### Calculated values of mean nearest-neighbour distance, net spin moment per atom and density for crystals of space group C2/m

Calculations with optB88-vdW, carried out in SIESTA, gave the mean nearest-neighbour distance, net spin moment per atom and density of 11 crystals of space group C2/m shown in the table. The values of mean atomic mass were taken from the formulas and were not part of the computed results.

| crystal | mean nearest-neighbour distance (Å) | net moment per atom (μB) | density (g/cm³) | mean atomic mass (u) |
|---|---|---|---|---|
| MnBiTe3 | 2.807 | 0.0 | 6.9 | 129.3 |
| Ta5CrC6 | 2.200 | 0.2 | 13.0 | 85.7 |
| MnBiS3 | 2.443 | 0.0 | 5.4 | 72.0 |
| Zr5VN6 | 2.244 | 0.1 | 6.9 | 49.3 |
| ZnCu2Cl6 | 2.448 | 0.2 | 3.7 | 45.0 |
| TaNbV2O8 | 1.998 | 0.3 | 6.3 | 42.0 |
| MnCl2 | 2.545 | 0.0 | 3.1 | 41.9 |
| FePS3 | 2.157 | 0.0 | 3.1 | 36.6 |
| MnPS3 | 2.181 | 0.0 | 3.0 | 36.4 |
| CrPS4 | 2.150 | 0.5 | 2.8 | 35.2 |
| Ti2NbMoO8 | 1.989 | 0.2 | 5.1 | 34.4 |

Among these crystals, the density reached its maximum of 13.0 g/cm³ for Ta5CrC6 and its minimum of 2.8 g/cm³ for CrPS4. In most cases, a higher mean atomic mass was accompanied by a higher density. An exception was MnCl2, whose mean atomic mass of 41.9 u exceeded the 34.4 u of Ti2NbMoO8, while its density of 3.1 g/cm³ was lower than the 5.1 g/cm³ of Ti2NbMoO8. Although the atoms of MnCl2 are heavier, it is the less dense of the two because they take up more room, with a volume per atom of 22.5 Å³ against 11.2 Å³ for Ti2NbMoO8. Grouping the crystals showed that the 3 that contain phosphorus had an average density of 3.0 g/cm³, while the remaining ones had an average of 6.3 g/cm³.